Crystals of two elements: longitudinal speed of sound and lattice thermal conductivity at 300 K

The table lists 8 crystals of two elements with their longitudinal speed of sound and lattice thermal conductivity at 300 K. We calculate all values with PET-OMat-S in UPET.

| crystal | longitudinal speed of sound (km/s) | lattice thermal conductivity at 300 K (W/(m K)) |
|---|---|---|
| Si4Ge (C2/m) | 7.332 | 51.1 |
| GeO2 (P3_221) | 4.299 | 7.2 |
| BeSe (zinc blende) | 5.875 | 108.3 |
| Si3C5 (P-43m) | 12.453 | 199.8 |
| Si4Sn (C2/m) | 6.287 | 33.6 |
| SiO2 (P3_221) | 6.251 | 5.6 |
| BP (zinc blende) | 10.889 | 409.3 |
| RuS2 (Pa-3) | 7.188 | 29.5 |

GeO2 shows the lowest longitudinal speed of sound, 4.299 km/s. Si3C5 shows the highest, 12.453 km/s. Crystals with a higher longitudinal speed of sound mostly have a higher lattice thermal conductivity at 300 K as well. BeSe has a longitudinal speed of sound of 5.875 km/s and a lattice thermal conductivity at 300 K of 108.3 W/(m K). RuS2 has a higher longitudinal speed of sound, 7.188 km/s. Its lattice thermal conductivity at 300 K, 29.5 W/(m K), is nonetheless lower. This pair goes against the trend.